Calculated values of minimum direct gap, volume per atom and density for crystals that contain calcium

Calculations with rSCAN, performed in VASP, yield the minimum direct gap, volume per atom and density of the 11 crystals that contain calcium listed below. The mean atomic mass is determined by the formula alone and requires no calculation.

\begin{tabular}{lrrrr}
\hline
crystal & minimum direct gap (eV) & volume per atom (Å³) & density (g/cm³) & mean atomic mass (u) \\
\hline
Ca2ScNbO6 (Pmm2) & 3.0 & 13.190 & 4.0 & 31.4 \\
Ca2ScNbO6 (P4/mmm) & 1.7 & 13.031 & 4.0 & 31.4 \\
CaZrO3 (cubic perovskite) & 4.2 & 13.868 & 4.3 & 35.9 \\
CaCl2 (fluorite) & 5.3 & 24.898 & 2.5 & 37.0 \\
CaSnO3 (cubic perovskite) & 3.6 & 12.964 & 5.3 & 41.4 \\
CaTi2PbO6 (P4/mmm) & 2.4 & 11.762 & 6.2 & 43.9 \\
CaGeS2 (R-3m) & 1.9 & 21.709 & 3.4 & 44.2 \\
CaZnSeS (P3m1) & 2.3 & 26.554 & 3.4 & 54.1 \\
BaCaMg4As4 (P2/m) & 1.5 & 25.210 & 3.8 & 57.4 \\
CaSe (rock salt) & 3.4 & 26.147 & 3.8 & 59.5 \\
BaCaHf2O6 (Amm2) & 4.6 & 13.979 & 7.5 & 63.0 \\
\hline
\end{tabular}

The highest density in the table belongs to BaCaHf2O6, with 7.5 g/cm³, and the lowest to CaCl2, with 2.5 g/cm³. Crystals with a higher density tend to have a smaller volume per atom.

The tendency does not hold for BaCaHf2O6 and Ca2ScNbO6 (P4/mmm). With a density of 7.5 g/cm³, BaCaHf2O6 exceeds Ca2ScNbO6 (P4/mmm) (4.0 g/cm³), but the volume per atom of BaCaHf2O6, 13.979 Å³, is larger than that of Ca2ScNbO6 (P4/mmm), 13.031 Å³. The greater density of BaCaHf2O6 follows from the mass of its atoms alone. Its mean atomic mass is 63.0 u, against 31.4 u for Ca2ScNbO6 (P4/mmm), and this outweighs the larger volume per atom of BaCaHf2O6. The mean density is 5.2 g/cm³ over the 6 crystals that contain oxygen and 3.4 g/cm³ over the remaining ones.